## Density of states near the Fermi level and volume per atom for crystals that contain lithium

For 12 crystals that contain lithium, I calculated the density of states near the Fermi level and volume per atom with r2SCAN, using VASP. The values are collected below.

| crystal | DOS within 0.2 eV of the Fermi level (states/eV per atom) | volume per atom (Å³) |
|---|---|---|
| NaLiSn4As4 (P2/m) | 0.27 | 24.91 |
| Li2AgBi (Heusler) | 0.29 | 18.75 |
| LiInAg2 (Heusler) | 0.27 | 17.76 |
| LiZnAuSn (F-43m) | 0.21 | 17.44 |
| LiIn2Rh (Heusler) | 0.35 | 16.95 |
| LiAlAu2 (Heusler) | 0.24 | 15.16 |
| Li3Au (Fm-3m) | 0.31 | 15.09 |
| LiLaRu2O6 (Imm2) | 0.33 | 11.40 |
| LiCo2Ge (Heusler) | 0.41 | 10.64 |
| LiMoN2 (R-3m) | 0.51 | 9.62 |
| LiVO2 (R-3m) | 0.52 | 8.34 |
| LiO (rock salt) | 1.22 | 7.95 |

At the upper end of the density of states near the Fermi level values is LiO with 1.22 states/eV per atom. At the lower end is LiZnAuSn with 0.21 states/eV per atom. On the whole, the volume per atom runs against the density of states near the Fermi level: where the density of states near the Fermi level is higher, the volume per atom is usually smaller. An exception is Li2AgBi: its density of states near the Fermi level (0.29 states/eV per atom) is higher than that of LiAlAu2 (0.24 states/eV per atom), yet its volume per atom (18.75 Å³) is larger than that of LiAlAu2 (15.16 Å³).